For 8 crystals of three elements, the net spin moment per atom and volume per atom were calculated with PBE using VASP 6.6.1, and the results are given in the following table.

| crystal | structure | net moment per atom (μB) | volume per atom (Å³) |
|---|---|---|---|
| Cr10Ge6B | P-31m | 0.6 | 12.60 |
| V7Cr2Ni6 | P2/m | 0.0 | 11.98 |
| Ga6Ni6Sb | Immm | 0.0 | 14.01 |
| NbFeS4 | Cmmm | 0.0 | 18.09 |
| Ta10Ga7Ni | P-31m | 0.0 | 16.45 |
| Sc2Cr3Si5 | Ibam | 0.0 | 14.76 |
| Fe5CoSi5 | C2/m | 0.5 | 11.45 |
| Sc2Mn21C6 | Fm-3m | 0.6 | 10.15 |

The table showed a tendency for the net spin moment per atom to be smaller in crystals where the volume per atom was larger. One exception was Cr10Ge6B, whose volume per atom of 12.60 Å³ was larger than the 11.45 Å³ of Fe5CoSi5, while its net spin moment per atom, 0.6 μB, was larger than that of Fe5CoSi5, 0.5 μB. No crystal in the table exceeded NbFeS4 in volume per atom (18.09 Å³), and none fell below Sc2Mn21C6 (10.15 Å³). The volumes obtained with PBE were likely slightly larger than measured values, which made the densities slightly too low.